### Computed change in volume per atom and distance to the site's neighbours for point defects in crystals that contain silicon

The table lists the change in volume per atom and distance to the site's neighbours of 12 point defects in crystals that contain silicon, all calculated with PET-OMat-S+D3(BJ) in UPET.

| crystal | crystal structure | defect | change in volume (%) | mean distance to neighbours (Å) |
|---|---|---|---|---|
| TiSiO4 | F-43m | Bi-doped, cell of 24 atoms | -15.411 | 2.1550 |
| YNbSi2O8 | I-4 | B-doped, cell of 24 atoms | -1.963 | 1.5131 |
| ZnCdSi2P4 | I-4 | Ga-doped, cell of 40 atoms | 0.136 | 2.3920 |
| SiGe5N8 | Pm | C-doped, cell of 28 atoms | 1.099 | 1.8880 |
| SiGe | P3m1 | Sn-doped, cell of 36 atoms | 1.391 | 2.5490 |
| Si4SnC5 | P3m1 | B-doped, cell of 30 atoms | 1.441 | 1.9612 |
| Si2N2O | Cmc2_1 | S-doped, cell of 40 atoms | 1.679 | 2.1538 |
| Sc2Si2O7 | C2/m | Ga-doped, cell of 33 atoms | 2.147 | 1.8189 |
| SiC | P6_3mc | 6.25% Ag | 2.349 | 2.1255 |
| SiO2 | C2/c | Se-doped, cell of 24 atoms | 5.582 | 2.1939 |
| Si3N4 | P31c | Ce-doped, cell of 28 atoms | 6.382 | 2.1479 |
| SnSiO4 | C222_1 | 6.25% Cl | 11.597 | 2.1193 |

The change in volume per atom ranges from -15.411 % for Bi-doped TiSiO4 to 11.597 % for SnSiO4 with 6.25% Cl. Between the change in volume per atom and the distance to the site's neighbours, no clear relation can be seen in these results.